## Phonon-limited resistivity at 300 K, product of resistivity and mean free path, lattice parameter a and electron–phonon coupling constant of crystals with the Heusler structure that contain tungsten

I calculated the phonon-limited resistivity at 300 K, product of resistivity and mean free path, lattice parameter a and electron–phonon coupling constant of 8 crystals with the Heusler structure that contain tungsten with r2SCAN in the unnamed plane-wave code, and the results are in the table below.

| crystal | resistivity from phonons at 300 K (μΩ cm) | resistivity × mean free path (×10⁻¹⁶ Ω m²) | a (Å) | electron–phonon coupling λ |
|---|---|---|---|---|
| PtWGe2 | 14.7 | 15.564 | 6.2242 | 0.331 |
| IrWGe2 | 31.0 | 9.853 | 6.1551 | 0.862 |
| Ta2IrW | 29.9 | 9.741 | 6.3992 | 0.750 |
| TaWMo2 | 4.7 | 7.871 | 6.3713 | 0.241 |
| NbWMo2 | 5.1 | 7.504 | 6.3722 | 0.279 |
| TaNbW2 | 6.3 | 6.541 | 6.4535 | 0.450 |
| TiTaW2 | 12.4 | 4.796 | 6.3962 | 0.753 |
| TiTa2W | 21.8 | 4.625 | 6.4882 | 1.046 |

Of all the crystals here, TiTa2W has the largest lattice parameter a (6.4882 Å), while IrWGe2 has the smallest (6.1551 Å). As a rule, a larger lattice parameter a goes with a smaller product of resistivity and mean free path in this table, with some exceptions. Ta2IrW and NbWMo2 go against this. The lattice parameter a of Ta2IrW is larger (6.3992 Å against 6.3722 Å), but its product of resistivity and mean free path is larger than that of NbWMo2 (9.741 ×10⁻¹⁶ Ω m² against 7.504 ×10⁻¹⁶ Ω m²).